The table lists maximum shift of a host atom and defect formation energy for 11 lithium vacancies, all calculated at the SevenNet-l3i5 level with SevenNet 0.13.0.

| crystal | crystal structure | defect | max. shift of a host atom (Å) | defect formation energy (eV) |
|---|---|---|---|---|
| Li4Fe3MoP4 | Amm2 | Li vacancy (next to 3 Fe, 4 Li, 1 Mo and 5 P), cell of 23 atoms | 0.15 | 1.32 |
| LiAl | R-3m | Li vacancy, +2% biaxial strain in the (111) plane, cell of 31 atoms | 0.17 | 0.54 |
| Li3PS4 | I-42m | Li vacancy (site 2 of 2), cell of 31 atoms | 0.20 | 2.61 |
| Li4BrCl3 | R-3m | Li vacancy (next to 6 Cl), cell of 31 atoms | 0.18 | 3.49 |
| Li4Mg2SiSn | Cmm2 | Li vacancy (site 1 of 5), cell of 31 atoms | 0.91 | -0.12 |
| Li6SbAsO8 | P2 | Li vacancy (site 3 of 6), cell of 31 atoms | 0.10 | 4.08 |
| LiGaSeS | P3m1 | Li vacancy, cell of 35 atoms | 0.21 | 2.00 |
| LiIO3 | P6_3 | Li vacancy, cell of 29 atoms | 0.44 | 4.32 |
| LiCoAs | P4/nmm | Li vacancy, cell of 23 atoms | 0.05 | 1.13 |
| Li | bcc | Li vacancy, cell of 53 atoms | 0.26 | 0.37 |
| Li2Si | R-3m | Li vacancy (13-fold site), cell of 23 atoms | 0.20 | 0.95 |

Of all entries, the Li vacancy in LiIO3 has the highest defect formation energy (4.32 eV) and the Li vacancy in Li4Mg2SiSn the lowest (-0.12 eV). No clear relation between maximum shift of a host atom and defect formation energy shows up in this table.